For each of 6 crystals that contain iodine, the volume per atom, density, minimum direct gap and formation energy were calculated with r2SCAN, using GPAW 26.7.0, and are entered in the table.

```
crystal   structure  volume per atom (Å³)  density (g/cm³)  minimum direct gap (eV)  formation energy (eV/atom)
CsSnIBr2       Amm2                 42.22              4.2                     0.39                       -1.39
Ca4CI4       I4/mmm                 29.83              4.2                     0.44                       -1.20
Y3C2I         P-3m1                 20.97              5.5                     0.64                       -0.91
RbGeI3          R3m                 43.45              4.1                     1.04                       -1.03
InI        P6_3/mmc                 52.70              3.8                     2.35                       -0.55
TlI       CsCl type                 38.18              7.2                     2.43                       -0.85
```

- The highest formation energy in the table is that of InI (-0.55 eV/atom), the lowest that of CsSnIBr2 (-1.39 eV/atom).
- In crystals whose minimum direct gap is larger, the formation energy is mostly higher.
- Compare RbGeI3 with Y3C2I: RbGeI3 has the larger minimum direct gap (1.04 eV against 0.64 eV) but the lower formation energy (-1.03 eV/atom against -0.91 eV/atom).